**Calculated density of states near the Fermi level and Fermi velocity of crystals of the NiAs type**

Calculations with WC in FLEUR gave the density of states near the Fermi level and Fermi velocity of 15 crystals of the NiAs type, which are listed in the table. Before these calculations, the structures were relaxed with PBE. Mean atomic masses were taken from the chemical formulas, not from the calculations.

| crystal | mean atomic mass (u) | DOS within 0.2 eV of the Fermi level (states/eV per atom) | mean Fermi velocity (×10⁵ m/s) |
|---|---|---|---|
| WC | 97.9 | 0.28 | 3.851 |
| GaSe | 74.3 | 0.30 | 7.998 |
| SiGe | 50.4 | 0.37 | 11.108 |
| GaAs | 72.3 | 0.45 | 8.575 |
| PdSb | 114.1 | 0.47 | 7.692 |
| PtBi | 202.0 | 0.48 | 8.688 |
| PdBi | 157.7 | 0.49 | 8.469 |
| FeGe | 64.2 | 0.53 | 3.166 |
| CrSb | 86.9 | 0.58 | 4.576 |
| CrP | 41.5 | 0.63 | 3.486 |
| NiS | 45.4 | 0.66 | 3.341 |
| MnS | 43.5 | 0.70 | 3.378 |
| VS | 41.5 | 0.77 | 3.456 |
| CrPb | 129.6 | 0.84 | 4.156 |
| FeS | 44.0 | 1.05 | 2.498 |

The Fermi velocity mostly fell as the density of states near the Fermi level rose across the table. CrPb (density of states near the Fermi level 0.84 states/eV per atom, Fermi velocity 4.156 ×10⁵ m/s) and FeGe (density of states near the Fermi level 0.53 states/eV per atom, Fermi velocity 3.166 ×10⁵ m/s) did not fit: the crystal with the higher density of states near the Fermi level had the higher Fermi velocity. Likewise, PtBi showed the higher density of states near the Fermi level (0.48 states/eV per atom, compared with 0.28 states/eV per atom for WC), while its Fermi velocity was higher (8.688 ×10⁵ m/s, compared with 3.851 ×10⁵ m/s). The mean Fermi velocity was 3.168 ×10⁵ m/s for the 4 crystals that contain sulfur and 6.524 ×10⁵ m/s for all other entries. SiGe had the highest Fermi velocity, at 11.108 ×10⁵ m/s, and FeS the lowest, at 2.498 ×10⁵ m/s.